**Work function, density of states near the Fermi level and surface energy across films that contain molybdenum**

So we have 21 films that contain molybdenum. For each, the table shows the work function, density of states near the Fermi level and surface energy, calculated with PBEsol. The code was Quantum ESPRESSO.

```
crystal          crystal structure    film  work function (eV)  DOS within 0.2 eV of the Fermi level (states/eV per atom)  surface energy (J/m²)
Ni2Mo(110)                    Immm  10.5 Å                5.04                                                       0.85                  2.607
MoP2(010)                   Cmc2_1   5.6 Å                4.96                                                       0.61                  1.579
WMo2Si6(001)                  Immm   9.6 Å                4.85                                                       0.49                  2.935
W2MoSi6(100)                  C2/m  11.8 Å                4.82                                                       0.34                  2.778
MoSiGe(100)                   I4mm   4.9 Å                4.80                                                       0.93                  2.503
Mo2As2O(0001)                 R-3m  18.9 Å                4.79                                                       0.83                  0.755
CoMoGe2(100)                  P2_1   4.8 Å                4.78                                                       1.04                  1.520
Fe2MoB4(001)                  Immm  18.8 Å                4.70                                                       0.51                  2.739
VMoGe4(100)                 P2_1/m   6.3 Å                4.70                                                       0.94                  1.937
WMo2Si2Ge4(001)               C2/m   6.2 Å                4.53                                                       0.68                  1.713
WMoB2(100)                   I-4m2   4.7 Å                4.51                                                       0.64                  3.995
RhMo(11-20)                WC type   8.2 Å                4.49                                                       1.23                  3.061
MoB2(10-10)               P6_3/mmc   7.6 Å                4.45                                                       0.34                  3.127
MoO2(100)                 P4_2/mnm  11.5 Å                4.45                                                       0.72                  1.370
Nb3Mo4(110)                   C2/m   4.4 Å                4.35                                                       1.25                  3.082
WMo(001)                    P2_1/m  10.3 Å                4.31                                                       0.75                  3.705
W4Mo(0001)                    R-3m  13.7 Å                4.31                                                       0.56                  3.862
TaMo2(100)                    Fmmm   4.8 Å                4.10                                                       1.50                  3.609
Mo2N(10-11)                   R-3m   9.8 Å                4.05                                                       0.66                  2.616
TaMoCN(11-20)                 P3m1   5.8 Å                3.92                                                       0.41                  2.803
LiMoO2(11-20)                 R-3m   4.1 Å                3.05                                                       0.50                  1.941
```

The surface energy doesn't tell you much about the density of states near the Fermi level here. They aren't related in any clear way. MoB2(10-10) and Nb3Mo4(110) have nearly equal surface energies, 3.127 J/m² and 3.082 J/m². Their densities of states near the Fermi level differ clearly, 0.34 states/eV per atom and 1.25 states/eV per atom. Now group them. Crystals that contain boron: 3 of them, mean density of states near the Fermi level 0.50 states/eV per atom. All the others: mean density of states near the Fermi level 0.79 states/eV per atom.